# Computed mean nearest-neighbour distance, formation energy and density for crystals that contain titanium

Below are 15 crystals that contain titanium with their mean nearest-neighbour distance, formation energy and density. We computed them with r2SCAN, using VASP 6.6.1.

```json
[
  {"crystal": "Ba3Ti2PbO9 (Cmmm)", "mean nearest-neighbour distance (Å)": 2.1549, "formation energy (eV/atom)": -2.9304, "density (g/cm³)": 6.9},
  {"crystal": "Hf3Ti3Mo2N4 (C2)", "mean nearest-neighbour distance (Å)": 2.0773, "formation energy (eV/atom)": -1.1637, "density (g/cm³)": 9.4},
  {"crystal": "TiNbO4 (Cmmm)", "mean nearest-neighbour distance (Å)": 1.9874, "formation energy (eV/atom)": -3.0906, "density (g/cm³)": 5.1},
  {"crystal": "TiNbAl6 (Cmmm)", "mean nearest-neighbour distance (Å)": 2.6982, "formation energy (eV/atom)": -0.4606, "density (g/cm³)": 4.0},
  {"crystal": "Ti3VWSi3 (P6_322)", "mean nearest-neighbour distance (Å)": 2.5374, "formation energy (eV/atom)": -0.7120, "density (g/cm³)": 6.5},
  {"crystal": "Zr3Hf2Ti3Si8 (Pmm2)", "mean nearest-neighbour distance (Å)": 2.6427, "formation energy (eV/atom)": -0.5010, "density (g/cm³)": 6.2},
  {"crystal": "Zr2Ti2CN3 (R-3m)", "mean nearest-neighbour distance (Å)": 2.2130, "formation energy (eV/atom)": -1.7322, "density (g/cm³)": 6.3},
  {"crystal": "BaSrTiNbO6 (Pmmm)", "mean nearest-neighbour distance (Å)": 2.1704, "formation energy (eV/atom)": -3.3268, "density (g/cm³)": 5.9},
  {"crystal": "LaSc2TiO6 (R3)", "mean nearest-neighbour distance (Å)": 2.0978, "formation energy (eV/atom)": -3.5873, "density (g/cm³)": 4.9},
  {"crystal": "TiTaRu2 (P4/mmm)", "mean nearest-neighbour distance (Å)": 2.6826, "formation energy (eV/atom)": -0.6092, "density (g/cm³)": 11.9},
  {"crystal": "ZrHfTi2S8 (C2/m)", "mean nearest-neighbour distance (Å)": 2.4621, "formation energy (eV/atom)": -1.6445, "density (g/cm³)": 4.0},
  {"crystal": "NaTi2BiO6 (P4mm)", "mean nearest-neighbour distance (Å)": 1.9534, "formation energy (eV/atom)": -2.6782, "density (g/cm³)": 5.6},
  {"crystal": "TiVSi2 (Cmmm)", "mean nearest-neighbour distance (Å)": 2.5144, "formation energy (eV/atom)": -0.4056, "density (g/cm³)": 4.7},
  {"crystal": "LaTiAl2O6 (P4/mmm)", "mean nearest-neighbour distance (Å)": 1.9747, "formation energy (eV/atom)": -3.1351, "density (g/cm³)": 5.6},
  {"crystal": "TiTaNbAl9 (Cm)", "mean nearest-neighbour distance (Å)": 2.6965, "formation energy (eV/atom)": -0.4344, "density (g/cm³)": 5.0}
]
```

Across the table, the mean nearest-neighbour distance ranges from 1.9534 Å for NaTi2BiO6 to 2.6982 Å for TiNbAl6. A higher formation energy tends to go with a larger mean nearest-neighbour distance. Compare NaTi2BiO6 and BaSrTiNbO6. NaTi2BiO6 has a higher formation energy (-2.6782 eV/atom, against -3.3268 eV/atom for BaSrTiNbO6), but a smaller mean nearest-neighbour distance (1.9534 Å, against 2.1704 Å).